### Properties of crystals of two elements: density of states near the Fermi level, density and volume per atom

Calculations with rSCAN, performed in VASP, provide the density of states near the Fermi level, density and volume per atom of the 7 crystals of two elements shown below.

```
crystal,DOS within 0.2 eV of the Fermi level (states/eV per atom),density (g/cm³),volume per atom (Å³)
Fe3Pt (Cu3Au type),1.0,11.53,13.061
FePt3 (Cu3Au type),0.8,18.09,14.716
TaGa3 (Cu3Au type),0.6,10.25,15.807
Nb3Ga (Pm-3n),1.4,8.33,17.365
HfPt (CsCl type),0.7,17.14,18.099
Mg3Sn (Cu3Au type),0.4,3.60,22.073
YAg (CsCl type),0.6,6.85,23.837
```

Crystals with a larger volume per atom generally have a lower density. The tendency does not hold for HfPt and TaGa3: HfPt has the larger volume per atom of the two, 18.099 Å³ against 15.807 Å³, but its density, 17.14 g/cm³, is higher than that of TaGa3, 10.25 g/cm³. Because density is mean atomic mass divided by volume per atom, a larger volume can be outweighed by heavier atoms. This is the case for HfPt, whose atoms average 187 u against 98 u for TaGa3, making it the denser crystal.